Listed here are the lattice parameter a, longitudinal speed of sound and elastic constant C33 of 12 crystals of space group P3m1 that contain nitrogen, each value calculated with MACE-MPA-0 in MACE 0.3.16. These results say nothing about whether each crystal can be made. Some of the crystals have so far been described only on paper.

\begin{tabular}{lrrr}
\hline
crystal & a (Å) & longitudinal speed of sound (km/s) & C33 (GPa) \\
\hline
Ti2CrCN2 & 2.98 & 9.07 & 445.0 \\
ZrHfCrN3 & 3.18 & 6.36 & 354.4 \\
Cr2AlWN4 & 2.81 & 6.95 & 490.3 \\
AlIn3P3N & 3.99 & 5.25 & 139.6 \\
TiVMoN3 & 2.94 & 7.60 & 309.1 \\
NbCrWN3 & 2.85 & 7.15 & 673.2 \\
ZrTaCN & 3.14 & 6.78 & 517.6 \\
Ga3AlN4 & 3.18 & 7.49 & 353.2 \\
AlGa2PN2 & 3.35 & 6.37 & 220.2 \\
GaAlN2 & 3.16 & 8.18 & 366.3 \\
ScAlGaN3 & 3.06 & 8.57 & 466.8 \\
HfTiCrN3 & 3.08 & 6.64 & 415.1 \\
\hline
\end{tabular}

I find that a larger lattice parameter a usually goes with a lower elastic constant C33 here. The tendency does not hold for ZrTaCN and TiVMoN3. The lattice parameter a of ZrTaCN is larger (3.14 Å against 2.94 Å), but its elastic constant C33 (517.6 GPa) is higher than that of TiVMoN3 (309.1 GPa).